Here are the maximum atomic spin moment and maximum shift of a host atom of 17 point defects in crystals that contain aluminium. None of these values is taken from experiment: each comes from my own PBEsol calculation in Quantum ESPRESSO 7.5.

```
crystal,crystal structure,defect,max. spin moment of an atom (μB),max. shift of a host atom (Å)
LiAlO2,R-3m,"Al vacancy, cell of 27 atoms",0.35,0.1
Al5BN6,R3,"B interstitial, cell of 49 atoms",0.14,0.8
AlInO3,P6_3/mmc,"In vacancy, cell of 29 atoms",0.29,0.2
Al4Co3Ir,P4/mmm,"Co-on-Ir antisite, cell of 32 atoms",0.00,0.1
VAlFe2,Heusler,"V-on-Fe antisite, cell of 32 atoms",1.18,0.1
Al3Ga2InN6,Cm,"Al vacancy (site 1 of 3), cell of 35 atoms",0.45,0.3
AlN,wurtzite,"Al vacancy, cell of 35 atoms",0.43,0.2
Al2O3,C2/m,"Al vacancy (4-fold site), cell of 29 atoms",0.61,0.1
GaAl3N4,P-43m,"N vacancy, cell of 31 atoms",0.06,0.1
CrAlFe2,Heusler,"Cr-on-Fe antisite, cell of 32 atoms",0.00,0.0
Al2SiO5,P-1,"Si vacancy (site 1 of 2), cell of 31 atoms",0.73,0.2
ScAlB2N4,Pm,"Al vacancy, cell of 31 atoms",0.20,0.4
Al2S3,R-3c,"S-on-Al antisite, cell of 30 atoms",0.22,0.3
AlCo,R-3m,"Al vacancy, cell of 31 atoms",0.96,0.1
ScAl2InO6,R3,"Sc vacancy, cell of 39 atoms",0.38,0.5
Al3CoNiIr,P4mm,"Co vacancy, cell of 23 atoms",0.18,0.1
Al2InN3,P3m1,"N vacancy (site 3 of 6), cell of 35 atoms",0.06,0.2
```

Knowing the maximum shift of a host atom of a crystal in this table tells me little about its maximum atomic spin moment.